For 8 crystals of space group P4/mmm that contain niobium the density, lattice parameter a and density of states near the Fermi level were computed with PBE, using ABINIT, and the results are listed below.

| crystal | density (g/cm³) | a (Å) | DOS within 0.2 eV of the Fermi level (states/eV per atom) |
|---|---|---|---|
| NbWSi4 | 7.581 | 3.251 | 0.24 |
| NbAlRu2 | 9.029 | 3.114 | 0.31 |
| Ta3NbC4 | 12.644 | 3.168 | 0.32 |
| Ta2NbRu3 | 13.011 | 3.076 | 0.74 |
| TiNbRu2 | 9.316 | 3.093 | 0.80 |
| TaNbRu2 | 12.276 | 3.061 | 0.88 |
| TaNb | 12.251 | 2.765 | 1.20 |
| NbRu | 10.065 | 3.059 | 1.22 |

The density of states near the Fermi level and the lattice parameter a broadly run in opposite directions here. A higher density of states near the Fermi level usually means a smaller lattice parameter a, though not in every case. Ta3NbC4 goes against this. Its density of states near the Fermi level is higher than that of NbAlRu2 (0.32 states/eV per atom against 0.31 states/eV per atom), yet its lattice parameter a is larger (3.168 Å against 3.114 Å). Of all the entries, NbWSi4 comes out with the largest lattice parameter a (3.251 Å) and TaNb with the smallest (2.765 Å).